The following table gives the degree of spin polarisation near the Fermi level, net spin moment per atom and density of states near the Fermi level of 7 crystals that contain cobalt, as calculated with WC in FLEUR MaX-R8.1. These calculations were performed on structures relaxed in advance with PBE. Values of the mean atomic mass were taken from the chemical formula and did not come from the calculations.

| crystal | degree of spin polarisation (%) | net moment per atom (μB) | mean atomic mass (u) | DOS within 0.2 eV of the Fermi level (states/eV per atom) |
|---|---|---|---|---|
| CoH (rock salt) | 56 | 0.58 | 29.97 | 0.6 |
| LiCoO2 (P4/mmm) | 51 | 0.59 | 24.47 | 0.6 |
| Fe4Co3Ni (Cmmm) | 70 | 2.12 | 57.36 | 1.0 |
| CoNiCu (Fmm2) | 71 | 0.73 | 60.39 | 1.3 |
| MnCoNi6 (P4/mmm) | 62 | 1.12 | 58.25 | 1.2 |
| Al2CoRh (P4/mmm) | 27 | 0.05 | 53.95 | 0.4 |
| FeCo (C2/m) | 64 | 2.16 | 57.39 | 0.9 |

- Among these crystals, Al2CoRh had the lowest degree of spin polarisation near the Fermi level (27 %) and CoNiCu the highest (71 %).
- In most cases, a higher density of states near the Fermi level was accompanied by a higher degree of spin polarisation near the Fermi level.
- This did not hold for MnCoNi6 and Fe4Co3Ni. The density of states near the Fermi level of MnCoNi6, 1.2 states/eV per atom, exceeded that of Fe4Co3Ni, 1.0 states/eV per atom, but the degree of spin polarisation near the Fermi level of MnCoNi6 was lower, at 62 % against 70 %.
- The 3 crystals that contain nickel had a mean degree of spin polarisation near the Fermi level of 68 %, against 50 % for the others.